Crystals of space group R3m that contain nitrogen compared by lattice parameter a and density

Below are lattice parameter a and density of 15 crystals of space group R3m that contain nitrogen. None of the values is measured. They were computed in SIESTA 5.4.2 with PW91. Unlike the other columns, the mean atomic mass is taken from the formula.

| crystal | mean atomic mass (u) | a (Å) | density (g/cm³) |
|---|---|---|---|
| In5Sb4N | 107.5 | 4.510 | 5.459 |
| Zr2Hf3C2N3 | 78.4 | 3.267 | 10.569 |
| GaInAsN | 68.4 | 3.758 | 5.615 |
| Ga3In2N5 | 50.9 | 3.372 | 6.188 |
| MgSnN2 | 42.8 | 3.469 | 4.785 |
| ZnGeN2 | 41.5 | 3.240 | 5.698 |
| B2SbN | 39.3 | 3.278 | 5.224 |
| InBN2 | 38.4 | 3.104 | 5.850 |
| Al4Ga3As2N5 | 38.4 | 3.152 | 4.534 |
| MgGeN2 | 31.2 | 3.263 | 4.118 |
| Ti4VCN4 | 31.0 | 3.000 | 5.403 |
| Ti4AlCN4 | 28.6 | 3.009 | 4.945 |
| B2AsN | 27.6 | 3.045 | 4.569 |
| MgSiN2 | 20.1 | 3.112 | 2.979 |
| B2PN | 16.7 | 2.929 | 3.070 |

The mean atomic mass and the lattice parameter a tend to rise together. Crystals with a higher mean atomic mass mostly have a larger lattice parameter a. The trend fails for Zr2Hf3C2N3 and MgSnN2. By mean atomic mass, Zr2Hf3C2N3 is ahead: 78.4 u against 42.8 u. By lattice parameter a, the result is smaller for Zr2Hf3C2N3: 3.267 Å against 3.469 Å. Down one group: B2PN 2.929 Å, B2AsN 3.045 Å, B2SbN 3.278 Å. The lattice parameter a rises at each step. The results do not establish that every crystal can be made. Some exist only on paper.